### Table of density of states near the Fermi level, Fermi velocity and density for crystals of two elements

Calculations with WC in SIESTA 5.4.2 give the density of states near the Fermi level, Fermi velocity and density of 10 crystals of two elements. The table collects the results. Unlike the other columns, the mean atomic mass requires no calculation. The formula determines it.

| crystal | structure | mean atomic mass (u) | DOS within 0.2 eV of the Fermi level (states/eV per atom) | mean Fermi velocity (×10⁵ m/s) | density (g/cm³) |
|---|---|---|---|---|---|
| Mo2C | CdI2 type | 68.0 | 0.477 | 6.341 | 9.1 |
| Zn2Sn | antifluorite | 83.2 | 0.245 | 11.397 | 6.5 |
| TiC | rock salt | 29.9 | 0.150 | 5.614 | 5.0 |
| Ge3Sn | Fm-3m | 84.1 | 0.589 | 10.900 | 6.7 |
| TaAs | rock salt | 127.9 | 0.788 | 6.025 | 11.9 |
| SiSn | R-3m | 73.4 | 0.240 | 4.372 | 4.5 |
| TaB | rock salt | 95.9 | 0.183 | 6.372 | 13.4 |
| LaAu | Cmcm | 167.9 | 0.720 | 4.449 | 10.6 |
| CdO | rock salt | 64.2 | 0.235 | 2.312 | 8.2 |
| LuBi | rock salt | 192.0 | 0.151 | 7.806 | 11.0 |

Of all entries, TaB has the highest density (13.4 g/cm³). At the other end stands SiSn, with 4.5 g/cm³. A trend is visible. Crystals with a higher density mostly show a higher mean atomic mass. Mo2C is an exception. Its density is higher than that of Zn2Sn (9.1 g/cm³ against 6.5 g/cm³). Yet its mean atomic mass, 68.0 u, is lower than that of Zn2Sn, 83.2 u. Zn2Sn is less dense than Mo2C despite heavier atoms. Its volume per atom is 21.17 Å³, whereas that of Mo2C is 12.37 Å³. The greater volume explains the lower density. We may divide the table into two groups. The 3 crystals that contain tin have a mean density of 5.9 g/cm³. The others have one of 9.9 g/cm³.